Density of states near the Fermi level and c-axis Drude plasma energy across crystals that contain aluminium

This table gathers the density of states near the Fermi level and c-axis Drude plasma energy of 15 crystals that contain aluminium, all computed at the PBEsol level with VASP.

| crystal | DOS within 0.2 eV of the Fermi level (states/eV per atom) | c-axis Drude plasma energy (eV) |
|---|---|---|
| SrAl2Ge2 (P-3m1) | 0.1 | 1.08 |
| Al5Mo (R32) | 0.3 | 4.38 |
| AlCu5 (P-62m) | 0.3 | 8.72 |
| Al3Cu2 (R-3m) | 0.3 | 5.72 |
| Al4Ni (I4/mmm) | 0.3 | 6.54 |
| Ti2AlC (R-3m) | 0.4 | 2.01 |
| Al3CoNiCu (P3m1) | 0.4 | 4.61 |
| Al3NiRhIr (P3m1) | 0.5 | 4.96 |
| MnAl (P4/mmm) | 0.5 | 6.59 |
| Al3NiRu2 (P4/mmm) | 0.6 | 4.39 |
| AlCuIr2 (P3m1) | 0.8 | 3.75 |
| TiAlCo (I4mm) | 0.9 | 3.74 |
| Ti3AlCu2 (P4/mmm) | 1.0 | 3.40 |
| Ti2Al3 (R-3m) | 1.0 | 3.22 |
| Al2CoNi (R3m) | 1.0 | 4.77 |

The c-axis Drude plasma energy ranges from 1.08 eV for SrAl2Ge2 to 8.72 eV for AlCu5. The density of states near the Fermi level does not appear to follow the c-axis Drude plasma energy in any recognisable way here. Averaged over the 4 crystals that contain titanium, the c-axis Drude plasma energy is 3.09 eV. For the remainder, the average is 5.05 eV.